Table of volume per atom, density and band gap for crystals of space group Cmcm that contain sulfur

For 14 crystals of space group Cmcm that contain sulfur, volume per atom, density and band gap as calculated with PBE using VASP 6.6.1. The mean atomic mass is not a calculated result. It follows from the formula.

```
crystal    volume per atom (Å³)  density (g/cm³)  mean atomic mass (u)  band gap (eV)
Li4GeS4                    19.0             2.22                    25          2.058
Li4GeS2O2                  14.3             2.54                    22          1.916
TaSbS5                     35.4             3.10                    66          0.000
MnSO4                      12.6             3.33                    25          1.521
CaFeSO                     16.2             3.69                    36          0.000
Zn3Se2S                    27.7             3.86                    64          0.461
SrScCuS3                   20.3             3.98                    49          0.938
SrCoSO                     17.3             4.67                    49          0.000
BaFe2S3                    20.2             4.73                    58          0.000
Cu2S                       16.9             5.21                    53          0.000
SrLuCuS3                   21.4             5.46                    70          1.324
SrCuBiS3                   23.1             5.47                    76          1.497
Cu3Se2S                    19.1             5.52                    63          0.000
CuAgS                      19.2             5.87                    68          0.255
```

Mostly, a crystal with a larger volume per atom also has a higher mean atomic mass. For SrScCuS3 the volume per atom is larger than for Cu3Se2S (20.3 Å³, 19.1 Å³), but the mean atomic mass is lower (49 u, 63 u).

Likewise, Li4GeS4 has a larger volume per atom than Cu2S (19.0 Å³ against 16.9 Å³) but a lower mean atomic mass (25 u against 53 u). Volume per atom is largest for TaSbS5 (35.4 Å³) and smallest for MnSO4 (12.6 Å³). For Li4GeS4 and Cu3Se2S, volume per atom is nearly equal at 19.0 Å³ and 19.1 Å³, yet mean atomic mass is 25 u and 63 u. The 4 crystals that contain oxygen have a mean volume per atom of 15.1 Å³, the others 22.2 Å³.